We calculated the volume per atom and density of 9 crystals of space group Pm-3m with PBEsol, using the unnamed code, and collect the values below. The mean atomic mass column is computed from the chemical formula alone.

```
crystal  volume per atom (Å³)  density (g/cm³)  mean atomic mass (u)
Yb                       34.3             8.37                   173
Ba                       55.4             4.12                   137
Ir3BBr                   14.3            15.48                   133
Pd                       16.9            10.46                   106
Rb                       94.1             1.51                    85
Ga                       18.8             6.15                    70
Fe                       12.6             7.34                    56
Ca                       41.4             1.61                    40
Cl                       21.6             2.73                    35
```

The density is highest for Ir3BBr at 15.48 g/cm³ and lowest for Rb at 1.51 g/cm³. In most pairs of crystals, the one with the higher density has the smaller volume per atom.

An exception appears between Yb (density 8.37 g/cm³, volume per atom 34.3 Å³) and Ga (density 6.15 g/cm³, volume per atom 18.8 Å³). The density is higher for Yb, but its volume per atom is larger. A mean atomic mass of 173 u for Yb, against 70 u for Ga, explains why Yb is the denser crystal even though its volume per atom is the larger one.